## Table of minimum direct gap and volume per atom for crystals that contain tin

Here is a table of 7 crystals that contain tin with their minimum direct gap and volume per atom, all calculated with WC in GPAW 26.7.0.

| crystal | structure | minimum direct gap (eV) | volume per atom (Å³) |
|---|---|---|---|
| SiSn6O8 | F-43m | 1.6 | 18.10 |
| HfNiSn | half-Heusler | 1.1 | 18.43 |
| CdSnS2 | R-3m | 0.6 | 21.74 |
| SnO2 | P4_2/nmc | 1.1 | 11.34 |
| Sr2TiSnO6 | Fm-3m | 3.2 | 12.58 |
| BeSnSeS | P3m1 | 1.1 | 23.60 |
| CdSnSe2 | P-4m2 | 0.6 | 32.34 |

The minimum direct gap and the volume per atom broadly run in opposite directions here. A larger minimum direct gap usually means a smaller volume per atom, though not in every case. SiSn6O8 and SnO2 are a case where the trend breaks. Although SiSn6O8 has the larger minimum direct gap, at 1.6 eV versus 1.1 eV, its volume per atom is larger, at 18.10 Å³ versus 11.34 Å³. Among the crystals, 3 contain oxygen. Their average volume per atom is 14.01 Å³, against 24.03 Å³ for the rest of the table. The largest volume per atom in the table belongs to CdSnSe2 (32.34 Å³), and the smallest to SnO2 (11.34 Å³).